We calculated the lattice parameter c, band gap and mean nearest-neighbour distance of 13 crystals of space group R-3c with AM05, using SIESTA, and collected the results in the table below.

| crystal | c (Å) | band gap (eV) | mean nearest-neighbour distance (Å) |
|---|---|---|---|
| LaNiO3 | 12.95 | 0.0 | 2.023 |
| Al2O3 | 13.01 | 5.9 | 1.867 |
| Ga2O3 | 13.49 | 2.4 | 1.944 |
| CaNbO3 | 13.55 | 0.0 | 2.092 |
| AgSbO3 | 13.63 | 0.0 | 2.099 |
| AlBO3 | 13.71 | 5.7 | 1.497 |
| GaBO3 | 14.21 | 3.9 | 1.511 |
| In2O3 | 14.62 | 0.9 | 2.151 |
| ZnCO3 | 14.88 | 3.8 | 1.462 |
| Pd2PtBi3 | 16.74 | 0.0 | 2.819 |
| Ga2Se3 | 17.72 | 0.0 | 2.561 |
| Sc2Se3 | 18.40 | 1.1 | 2.668 |
| In2Se3 | 18.70 | 0.0 | 2.722 |

Across the table, the mean nearest-neighbour distance mostly decreased where the band gap increased. Against this tendency, the band gap of Sc2Se3 (1.1 eV) exceeded that of LaNiO3 (0.0 eV), while the mean nearest-neighbour distance of Sc2Se3, at 2.668 Å, was larger than that of LaNiO3, at 2.023 Å.

Calculations with AM05 generally give band gaps below the measured ones.